Minimum direct gap and effective hole mass of crystals that contain oxygen

For 19 crystals that contain oxygen, the minimum direct gap and effective hole mass were calculated with vdW-DF-C09 in SIESTA 5.4.2, and the results are collected below. The calculations use crystal structures that had already been relaxed with another method, r2SCAN. The mean atomic mass listed here follows from the formula and is not an outcome of the calculations.

| crystal | minimum direct gap (eV) | hole mass (mₑ) | mean atomic mass (u) |
|---|---|---|---|
| ScTaSn2O6 (Fm-3m) | 1.8 | 0.4 | 56 |
| LaTaSn2O6 (Fm-3m) | 1.2 | 0.4 | 65 |
| MgZn7O8 (Cm) | 1.2 | 0.6 | 38 |
| ZrTiPb2O6 (R3m) | 2.8 | 0.6 | 65 |
| TiSnPb2O6 (R3m) | 2.6 | 0.8 | 68 |
| CaZrAl2O6 (R32) | 3.7 | 1.0 | 28 |
| LaLuO3 (P3m1) | 4.3 | 1.1 | 72 |
| Ba2CaTi3O9 (P-3m1) | 2.0 | 1.1 | 40 |
| ZrAl2PbO6 (R32) | 2.8 | 1.3 | 45 |
| GeSn3O8 (Immm) | 0.7 | 1.4 | 46 |
| BaZrAl2O6 (P2_1/c) | 4.0 | 1.4 | 38 |
| HfSn3O8 (Pmmm) | 1.4 | 1.6 | 55 |
| Li2TaNbO6 (R-3) | 2.9 | 1.7 | 38 |
| Ta2O5 (Pmm2) | 2.6 | 1.8 | 63 |
| Zr3HfO8 (Pmmm) | 3.5 | 1.9 | 48 |
| HfTi3O8 (Pmmm) | 1.8 | 2.2 | 38 |
| LiWBiO6 (Imma) | 1.5 | 4.0 | 55 |
| LiMoBiO6 (Imma) | 1.5 | 4.2 | 45 |
| I2O5 (P2_1/c) | 2.6 | 4.2 | 48 |

Of the crystals in the table, LaLuO3 has the largest minimum direct gap, at 4.3 eV, while GeSn3O8 has the smallest, at 0.7 eV. In this table, the minimum direct gap and the mean atomic mass show no clear relation to each other. Among the crystals, 5 contain zirconium. Their minimum direct gap averages 3.4 eV, while that of the others averages 2.0 eV.